## Crystals of three elements: mean nearest-neighbour distance, density and maximum zone-centre phonon frequency without LO shift

Below, 11 crystals of three elements are listed together with their mean nearest-neighbour distance, density and maximum zone-centre phonon frequency without LO shift. All values were obtained from calculations with r2SCAN in VASP.

| crystal | structure | mean nearest-neighbour distance (Å) | density (g/cm³) | max. phonon at Γ, no LO shift (cm⁻¹) |
|---|---|---|---|---|
| Al2GaN3 | P4/nmm | 2.01 | 5.3 | 830.32 |
| Hf3WO8 | Immm | 2.04 | 9.6 | 795.22 |
| KCoO2 | R-3m | 2.12 | 4.9 | 587.28 |
| Mg2PbN2 | P-3m1 | 2.26 | 6.5 | 476.24 |
| MgCr2S4 | spinel | 2.42 | 3.2 | 383.51 |
| KYO2 | R-3m | 2.43 | 4.1 | 479.82 |
| Ga3InAs4 | Amm2 | 2.48 | 5.4 | 256.38 |
| SiPbAs2 | I-42d | 2.52 | 6.3 | 398.48 |
| MgCuSb | half-Heusler | 2.68 | 5.9 | 213.41 |
| HfSnTe4 | Imma | 2.90 | 6.7 | 169.68 |
| Pb2TeSe | R-3m | 3.14 | 8.0 | 123.88 |

Among the crystals listed, Al2GaN3 has the highest maximum zone-centre phonon frequency without LO shift, at 830.32 cm⁻¹, and Pb2TeSe the lowest, at 123.88 cm⁻¹. Crystals with a higher maximum zone-centre phonon frequency without LO shift tend to have a smaller mean nearest-neighbour distance. One departure is seen for KYO2, whose maximum zone-centre phonon frequency without LO shift of 479.82 cm⁻¹ is higher than the 476.24 cm⁻¹ of Mg2PbN2, while its mean nearest-neighbour distance of 2.43 Å is larger than the 2.26 Å of Mg2PbN2. A mean maximum zone-centre phonon frequency without LO shift of 620.77 cm⁻¹ is found for the 3 crystals that contain oxygen. The others average 356.49 cm⁻¹.